Density and band gap of crystals that contain oxygen

The table below lists the density and band gap of 9 crystals that contain oxygen, all calculated with PBEsol in GPAW.

| crystal | density (g/cm³) | band gap (eV) |
|---|---|---|
| Mn2CoO3 (P-3m1) | 6.1 | 0.000 |
| ZrSi3O8 (Fmm2) | 2.0 | 4.977 |
| LiTe2O6 (Fd-3m) | 4.3 | 0.000 |
| LaTi2RuO6 (Cm) | 6.1 | 0.000 |
| Cd2SiGeO6 (P2_1/c) | 7.1 | 1.846 |
| La4Hf3O12 (R-3) | 8.3 | 4.208 |
| ZrSnO4 (I4_1/a) | 6.7 | 3.259 |
| GeSnO4 (P-6m2) | 2.8 | 1.921 |
| CdCuSnO3 (Pmm2) | 5.5 | 0.000 |

I could not find any clear connection between the density and the band gap in these crystals. Of the crystals in the table, La4Hf3O12 has the highest density (8.3 g/cm³) and ZrSi3O8 the lowest density (2.0 g/cm³).